This table lists the mean nearest-neighbour distance, minimum direct gap and density of 6 crystals of space group P4/nmm that contain fluorine, calculated with r2SCAN in VASP 6.6.1. The mean atomic mass is determined by the formula and is therefore independent of the method used.

```json
[
  {"crystal": "CaMgBiF", "mean nearest-neighbour distance (Å)": 2.668, "minimum direct gap (eV)": 1.243, "density (g/cm³)": 5.430, "mean atomic mass (u)": 73.1},
  {"crystal": "SrBrF", "mean nearest-neighbour distance (Å)": 2.752, "minimum direct gap (eV)": 5.835, "density (g/cm³)": 4.698, "mean atomic mass (u)": 62.2},
  {"crystal": "SrClF", "mean nearest-neighbour distance (Å)": 2.698, "minimum direct gap (eV)": 6.509, "density (g/cm³)": 3.967, "mean atomic mass (u)": 47.4},
  {"crystal": "SrHF", "mean nearest-neighbour distance (Å)": 2.518, "minimum direct gap (eV)": 3.264, "density (g/cm³)": 3.615, "mean atomic mass (u)": 35.9},
  {"crystal": "MgHF", "mean nearest-neighbour distance (Å)": 2.090, "minimum direct gap (eV)": 2.025, "density (g/cm³)": 2.605, "mean atomic mass (u)": 14.8},
  {"crystal": "CaHF", "mean nearest-neighbour distance (Å)": 2.355, "minimum direct gap (eV)": 3.104, "density (g/cm³)": 2.477, "mean atomic mass (u)": 20.0}
]
```

Of the crystals listed, SrBrF has the largest mean nearest-neighbour distance (2.752 Å) and MgHF the smallest (2.090 Å). The mean nearest-neighbour distance and the mean atomic mass broadly increase together: where the mean nearest-neighbour distance is larger, the mean atomic mass is usually higher. The tendency does not hold for SrBrF and CaMgBiF. Although the mean nearest-neighbour distance of SrBrF is larger (2.752 Å compared with 2.668 Å), its mean atomic mass, 62.2 u, is lower than that of CaMgBiF, 73.1 u. Moving down the group gives a mean nearest-neighbour distance that increases without exception: MgHF 2.090 Å, CaHF 2.355 Å, SrHF 2.518 Å.